This entry records band gap, Poisson's ratio and transverse speed of sound of 14 crystals that contain sulfur. The values were calculated with PBEsol, using VASP. Band gaps calculated with PBEsol are usually smaller than measured ones.

| crystal | structure | band gap (eV) | Poisson's ratio | transverse speed of sound (km/s) |
|---|---|---|---|---|
| ScS | NiAs type | 0.000 | 0.24 | 4.29 |
| Na3ScIn2S6 | C2/m | 1.784 | 0.25 | 2.91 |
| SnPb4Te3S2 | R-3m | 0.231 | 0.26 | 1.92 |
| Ba3CaS4 | Pm-3m | 2.054 | 0.26 | 2.63 |
| Mg3PbSe2S2 | Cmmm | 1.142 | 0.26 | 2.75 |
| SrMnSO6 | P312 | 0.831 | 0.29 | 3.82 |
| Zn4Te2SeS | P-42m | 0.907 | 0.30 | 2.25 |
| RbKS | P4/nmm | 2.159 | 0.31 | 1.73 |
| MgTiS3 | R-3 | 0.756 | 0.31 | 3.40 |
| MgZn2SeS2 | Imm2 | 2.003 | 0.33 | 2.57 |
| In2NiS4 | spinel | 0.000 | 0.33 | 2.28 |
| BeHg3S4 | P-43m | 0.386 | 0.35 | 1.82 |
| Cd3TeSeS | P3m1 | 0.000 | 0.37 | 1.63 |
| Mg2ZnCdTeSO2 | Pm | 0.000 | 0.37 | 1.57 |

On the whole, a higher transverse speed of sound went with a lower Poisson's ratio in this table. The comparison of MgTiS3 with SnPb4Te3S2 ran the other way. With 3.40 km/s against 1.92 km/s, MgTiS3 had the higher transverse speed of sound, yet its Poisson's ratio of 0.31 was higher than the 0.26 of SnPb4Te3S2. A mean Poisson's ratio of 0.33 was found for the 3 crystals that contain zinc, and of 0.29 for the others.